### Crystals that contain aluminium: minimum direct gaps

The minimum direct gaps shown for these 6 crystals that contain aluminium come from B3PW91 calculations run in VASP. Structural relaxation preceded these calculations and used r2SCAN. The mean atomic mass is derived from the formula alone.

| crystal | structure | mean atomic mass (u) | minimum direct gap (eV) |
|---|---|---|---|
| LiAlO2 | I4_1/amd | 16.5 | 8.7 |
| ZnAlNO | Pmc2_1 | 30.6 | 4.2 |
| Al2CuAgO4 | P-6m2 | 36.2 | 4.0 |
| AlIn4P5 | I-4m2 | 64.1 | 2.1 |
| AlIn4As5 | I-4m2 | 86.1 | 1.0 |
| AlIn4Sb5 | I-4m2 | 109.5 | 0.7 |

- The largest minimum direct gap is found for LiAlO2 and the smallest for AlIn4Sb5, with 8.7 eV and 0.7 eV.
- Sorted by mean atomic mass, the crystals fall in exactly the reverse order to that by minimum direct gap.
- In the series AlIn4P5 2.1 eV, AlIn4As5 1.0 eV, AlIn4Sb5 0.7 eV, one element moves down its group and the minimum direct gap falls at each step.
- Crystals that contain indium, 3 in number, average 1.3 eV in minimum direct gap. The remaining ones average 5.6 eV.